### Summary of shear modulus and lattice parameter a across crystals of the CsCl type

I've put the shear modulus and lattice parameter a of 14 crystals of the CsCl type into the table below. The figures come from PET-OMat-S calculations run in UPET 0.3.1.

| crystal | shear modulus (GPa) | a (Å) |
|---|---|---|
| MnCo | 96 | 2.8506 |
| ZnIr | 84 | 3.0346 |
| ScRh | 66 | 3.2322 |
| HfCo | 61 | 3.1580 |
| GaFe | 56 | 2.8937 |
| ZnCo | 56 | 2.8802 |
| AlPd | 51 | 3.0763 |
| GaNi | 43 | 2.9127 |
| ScAl | 39 | 3.3807 |
| MnAu | 28 | 3.2118 |
| MnCd | 24 | 3.3065 |
| HfPd | 19 | 3.3228 |
| CaCd | 16 | 3.8510 |
| PtBi | 14 | 3.5205 |

- The shear modulus ranges from 14 GPa for PtBi up to 96 GPa for MnCo.
- On the whole, crystals with a higher shear modulus have a smaller lattice parameter a, though not without exceptions.
- ScRh goes against this: its shear modulus is higher than that of GaNi (66 GPa against 43 GPa), yet its lattice parameter a is larger (3.2322 Å against 2.9127 Å).
- The mean shear modulus is 71 GPa for the 3 crystals that contain cobalt and 40 GPa for all the others.